Let's look at 12 crystals of space group R3. We use VASP 6.6.1 with PBE+U to calculate their volume per atom, maximum atomic spin moment and formation energy, and the table sums them up.

| crystal | volume per atom (Å³) | max. spin moment of an atom (μB) | formation energy (eV/atom) |
|---|---|---|---|
| VMn3O4F3 | 21.08 | 4.61 | -2.45 |
| YMn2SbO6 | 12.82 | 4.60 | -2.52 |
| MnCr2SbO6 | 11.61 | 4.59 | -2.05 |
| V2MnFeO6 | 10.77 | 4.45 | -2.16 |
| CrFe3O6 | 10.39 | 4.26 | -1.87 |
| FeNiBi2O6 | 12.79 | 4.22 | -1.50 |
| CrAl3O6 | 9.14 | 2.93 | -3.15 |
| Cd3Co3B4O12 | 12.26 | 2.72 | -2.04 |
| Mg3Co3B4O12 | 11.00 | 2.72 | -2.50 |
| ZnNiSn2O6 | 11.73 | 1.80 | -1.82 |
| K2VSi3O9 | 14.83 | 1.01 | -2.93 |
| Li4VAg3O6 | 12.50 | 0.00 | -1.52 |

Of all these crystals, CrAl3O6 shows the smallest volume per atom at 9.14 Å³, while VMn3O4F3 reaches 21.08 Å³, the largest volume per atom here. Knowing the volume per atom of a crystal here tells us little about its maximum atomic spin moment. Compare MnCr2SbO6 and ZnNiSn2O6. Their volume per atom is nearly equal (11.61 Å³ and 11.73 Å³), while their maximum atomic spin moment is clearly apart (4.59 μB and 1.80 μB).